Calculated density, formation energy and band gap of crystals of four elements

This section reports density, formation energy and band gap of 16 crystals of four elements, computed with r2SCAN in the unnamed code.

```json
[
  {"crystal": "Si2GeCO8", "structure": "C2", "density (g/cm³)": 3.181, "formation energy (eV/atom)": -2.133, "band gap (eV)": 5.528},
  {"crystal": "Si3GeN4O2", "structure": "P1", "density (g/cm³)": 3.306, "formation energy (eV/atom)": -1.535, "band gap (eV)": 4.889},
  {"crystal": "Li2Ga2SeS3", "structure": "C2", "density (g/cm³)": 3.283, "formation energy (eV/atom)": -1.172, "band gap (eV)": 3.351},
  {"crystal": "SrCaTi2O6", "structure": "I-42m", "density (g/cm³)": 4.593, "formation energy (eV/atom)": -3.438, "band gap (eV)": 2.588},
  {"crystal": "La2MnCdO6", "structure": "R-3", "density (g/cm³)": 6.964, "formation energy (eV/atom)": -2.780, "band gap (eV)": 2.544},
  {"crystal": "Al2GaInP4", "structure": "P3m1", "density (g/cm³)": 3.464, "formation energy (eV/atom)": -0.566, "band gap (eV)": 1.533},
  {"crystal": "Na2Nb2S3O3", "structure": "R3", "density (g/cm³)": 3.751, "formation energy (eV/atom)": -1.768, "band gap (eV)": 1.360},
  {"crystal": "MgZn5Te5S", "structure": "P3m1", "density (g/cm³)": 5.075, "formation energy (eV/atom)": -0.658, "band gap (eV)": 1.075},
  {"crystal": "AlGaIn2Se6", "structure": "Cm", "density (g/cm³)": 5.393, "formation energy (eV/atom)": -0.701, "band gap (eV)": 0.952},
  {"crystal": "Ba2RuBO6", "structure": "Fm-3m", "density (g/cm³)": 7.020, "formation energy (eV/atom)": -1.778, "band gap (eV)": 0.362},
  {"crystal": "MnTlCuN2", "structure": "P-4m2", "density (g/cm³)": 7.080, "formation energy (eV/atom)": 0.222, "band gap (eV)": 0.000},
  {"crystal": "La2RuSbO6", "structure": "Fm-3m", "density (g/cm³)": 7.447, "formation energy (eV/atom)": -2.122, "band gap (eV)": 0.000},
  {"crystal": "Y2Sc6CN", "structure": "Fm-3m", "density (g/cm³)": 3.817, "formation energy (eV/atom)": -0.367, "band gap (eV)": 0.000},
  {"crystal": "PdPt7Si7Ge", "structure": "Pm", "density (g/cm³)": 11.877, "formation energy (eV/atom)": -0.651, "band gap (eV)": 0.000},
  {"crystal": "VMo2SiC4", "structure": "P3m1", "density (g/cm³)": 5.588, "formation energy (eV/atom)": 0.184, "band gap (eV)": 0.000},
  {"crystal": "NiIr3Si2Ge2", "structure": "Fmm2", "density (g/cm³)": 12.613, "formation energy (eV/atom)": -0.298, "band gap (eV)": 0.000}
]
```

A higher density mostly goes with a smaller band gap in this set. A counterexample is La2MnCdO6 against Y2Sc6CN: its density is higher (6.964 g/cm³ against 3.817 g/cm³), but its band gap of 2.544 eV is larger than the 0.000 eV of Y2Sc6CN. The mean band gap is 2.467 eV over the 7 crystals that contain oxygen and 0.768 eV over all other entries. La2MnCdO6 and MnTlCuN2 have nearly the same density (6.964 g/cm³ and 7.080 g/cm³) but clearly different band gaps (2.544 eV and 0.000 eV).